This table gives calculated values of the maximum atomic spin moment and gap between filled and empty levels for 9 point defects in crystals that contain germanium. The calculations were carried out with HSE03 in VASP. Structural relaxation was done separately, with PBE, before the properties were calculated.

<table>
<tr><th>crystal</th><th>crystal structure</th><th>defect</th><th>max. spin moment of an atom (μB)</th><th>gap between filled and empty levels (eV)</th></tr>
<tr><td>Ge2AsP</td><td>–</td><td>11.1% Si, sheet</td><td>0.23</td><td>0.90</td></tr>
<tr><td>ZnGeCl6</td><td>–</td><td>Zn vacancy, sheet, cell of 31 atoms</td><td>0.22</td><td>0.24</td></tr>
<tr><td>Mg2GeSnO6</td><td>R3</td><td>Al-doped, cell of 40 atoms</td><td>0.14</td><td>0.00</td></tr>
<tr><td>HfSiGe2O8</td><td>P2</td><td>Ge vacancy (site 1 of 2), cell of 23 atoms</td><td>0.69</td><td>0.58</td></tr>
<tr><td>Ti2VGeO8</td><td>Cmm2</td><td>O vacancy (site 3 of 4), cell of 23 atoms</td><td>1.74</td><td>1.26</td></tr>
<tr><td>Si5GeN8</td><td>R-3m</td><td>Si vacancy (6-fold site), cell of 27 atoms</td><td>0.49</td><td>0.00</td></tr>
<tr><td>GeS</td><td>–</td><td>Br-doped, sheet, cell of 32 atoms</td><td>0.11</td><td>0.00</td></tr>
<tr><td>GeSe</td><td>–</td><td>Sb-doped, sheet, cell of 32 atoms</td><td>0.27</td><td>0.88</td></tr>
<tr><td>Si3Ge3N8</td><td>R3</td><td>Si vacancy, cell of 27 atoms</td><td>0.57</td><td>1.23</td></tr>
</table>

The maximum atomic spin moment and the gap between filled and empty levels tend to rise together: most crystals with a larger maximum atomic spin moment also have a larger gap between filled and empty levels. A case that does not fit is that of the Ge vacancy in HfSiGe2O8 and Ge2AsP with 11.1% Si. The maximum atomic spin moment is 0.69 μB for the Ge vacancy in HfSiGe2O8 and 0.23 μB for Ge2AsP with 11.1% Si, and the gap between filled and empty levels is 0.58 eV and 0.90 eV, so the crystal with the larger maximum atomic spin moment here has the smaller gap between filled and empty levels.